## Point defects in crystals that contain sulfur: maximum atomic spin moment, change in volume per atom, distance to the site's neighbours and maximum gap near the Fermi level

This table holds calculated maximum atomic spin moment, change in volume per atom, distance to the site's neighbours and maximum gap near the Fermi level for 18 point defects in crystals that contain sulfur. The method was r2SCAN, and the program was VASP 6.6.1.

```
crystal     crystal structure                      defect  max. spin moment of an atom (μB)  change in volume (%)  mean distance to neighbours (Å)  max. gap near the Fermi level (eV)
KCrS2                    R-3m  Na-doped, cell of 28 atoms                              3.09                  -1.5                             3.03                                 1.7
CdS                 rock salt  Mn-doped, cell of 32 atoms                              4.46                  -0.8                             2.66                                 0.3
Zn3Al2S6                   R3                     4.17% P                              0.18                   0.2                             2.33                                 3.1
K2SeS2                 Cmc2_1   P-doped, cell of 30 atoms                              0.26                   0.2                             2.08                                 1.0
Rb2TiCu2S4           P4_2/mcm                     6.25% P                              0.21                   0.3                             2.29                                 1.3
KS                      P-62m   P-doped, cell of 36 atoms                              0.29                   0.8                             2.11                                 1.0
MnSbS2Br                 C2/m                      25% Cr                              4.50                   0.8                             2.62                                 0.6
Y4MgZnS8                F-43m                     12.5% P                              0.33                   0.9                             2.35                                 0.6
ZnAl2S4                   I-4                      10% Ge                              0.19                   1.1                             2.41                                 1.9
Sn2SeS3                  Imm2   P-doped, cell of 24 atoms                              0.32                   1.3                             2.58                                 0.5
KYS2                     R-3m                    7.14% As                              0.33                   1.4                             2.88                                 1.6
K2S              antifluorite   P-doped, cell of 24 atoms                              0.35                   1.8                             3.29                                 1.7
AlGaTeS2                 Imm2   I-doped, cell of 30 atoms                              0.16                   1.9                             2.65                                 1.7
AlAgS2                  I-42d  Hg-doped, cell of 32 atoms                              0.07                   1.9                             2.53                                 2.1
ScAl2InS6                  R3                    12.5% Hg                              0.10                   2.0                             2.67                                 2.0
MnGa2S4                   I-4  Sn-doped, cell of 35 atoms                              4.38                   2.4                             2.56                                 1.0
Cr2S3                     R-3  Br-doped, cell of 30 atoms                              3.40                   2.6                             2.66                                 0.5
ZnS               zinc blende  In-doped, cell of 32 atoms                              0.25                   3.1                             2.62                                 2.0
```

The maximum atomic spin moment spans from 0.07 μB for Hg-doped AlAgS2 to 4.50 μB for MnSbS2Br with 25% Cr. In most cases, where the maximum gap near the Fermi level is larger, the maximum atomic spin moment is smaller. The trend fails for Na-doped KCrS2 against P-doped K2SeS2. Maximum gap near the Fermi level: 1.7 eV and 1.0 eV. Maximum atomic spin moment: 3.09 μB and 0.26 μB. The maximum atomic spin moment of Na-doped KCrS2 is larger despite the larger maximum gap near the Fermi level. One more exception concerns Sn-doped MnGa2S4 and P-doped Sn2SeS3. The maximum gap near the Fermi level is 1.0 eV for Sn-doped MnGa2S4 and 0.5 eV for P-doped Sn2SeS3, so it is larger for Sn-doped MnGa2S4. The maximum atomic spin moment is 4.38 μB for Sn-doped MnGa2S4 and 0.32 μB for P-doped Sn2SeS3. So Sn-doped MnGa2S4 has the larger maximum atomic spin moment here as well. Group 1: the 5 crystals that contain aluminium, mean maximum atomic spin moment 0.14 μB. Group 2: all others, mean maximum atomic spin moment 1.71 μB.